Calculations with PBE+D3(BJ) in SIESTA 5.4.2 give the band gaps of the 14 crystals that contain aluminium listed below. All calculations start from structures that had been relaxed with PBE. The mean atomic mass in the table follows from the formula alone and needs no calculation.

| crystal | structure | band gap (eV) | mean atomic mass (u) |
|---|---|---|---|
| Al2Ga3Sb5 | I-4m2 | 0.3 | 87 |
| GaAlSb2 | Pmc2_1 | 0.4 | 85 |
| AlGa2Sb2As | Imm2 | 0.1 | 81 |
| Ga3AlAs4 | Cm | 0.5 | 67 |
| Al2Ga3As5 | R3m | 0.7 | 64 |
| Al3Ga2As5 | I-4m2 | 1.1 | 60 |
| Al3Ga3As2N4 | Cm | 0.0 | 41 |
| AlGa7N8 | P3m1 | 2.0 | 39 |
| AlGaCu2O4 | P-3m1 | 1.2 | 36 |
| AlGaPN | R3m | 0.0 | 35 |
| Al3InO6 | Cm | 3.0 | 29 |
| CaLiAlF6 | P-31c | 7.6 | 21 |
| Al4C3 | R-3m | 1.3 | 21 |
| AlN | wurtzite | 4.2 | 20 |

The 10 crystals that contain gallium have a mean band gap of 0.6 eV, the others one of 4.0 eV. As a rule, though not without exceptions, a higher mean atomic mass goes with a smaller band gap in this table. The tendency does not hold for Al2Ga3As5 and AlGaPN. The mean atomic mass of Al2Ga3As5 is higher (64 u against 35 u), but its band gap is larger (0.7 eV against 0.0 eV).